For this report, 17 crystals that contain bromine were studied. Their band gaps, as calculated with HSE06 in VASP, are shown in the table. For the relaxation of the crystal structures, rev-vdW-DF2 was used, a different method from the one behind these values. Unlike the other columns, the mean atomic mass was not calculated in the runs but simply worked out from the formula.

| crystal | mean atomic mass (u) | band gap (eV) |
|---|---|---|
| CuSn2SbBr8 (P4mm) | 88 | 1.6 |
| Co2BrCl5 (Amm2) | 47 | 2.7 |
| Ge3SnBr8 (P-6m2) | 81 | 2.3 |
| CoBr3 (P6_3/mcm) | 75 | 2.2 |
| Al2PBr (P-6m2) | 41 | 0.0 |
| CoBr2Cl (Cmcm) | 64 | 2.2 |
| Co2Br5Cl (Amm2) | 69 | 2.2 |
| CuBr2 (CdI2 type) | 74 | 0.0 |
| Sn2AsBr (Pmn2_1) | 98 | 0.7 |
| TiIrBr6 (C2/c) | 90 | 2.1 |
| MnIrBr6 (C2/c) | 91 | 0.4 |
| Ge4Sb3Br3 (P2_1/m) | 90 | 0.0 |
| CoBr2 (CdI2 type) | 73 | 3.3 |
| InAgBrCl (Amm2) | 85 | 2.0 |
| SnPb3Br8 (P-6m2) | 115 | 3.1 |
| PdBr2 (R-3m) | 89 | 0.0 |
| GePbPBr (Pmn2_1) | 98 | 0.9 |

In this table, there is no clear relation between the mean atomic mass and the band gap. With 75 u and 74 u, CoBr3 and CuBr2 are very close in mean atomic mass. Their band gap, however, is 2.2 eV for CoBr3 and 0.0 eV for CuBr2.

The calculations describe the crystals as they would be, but they do not show whether all of them can be made. Some exist only on paper.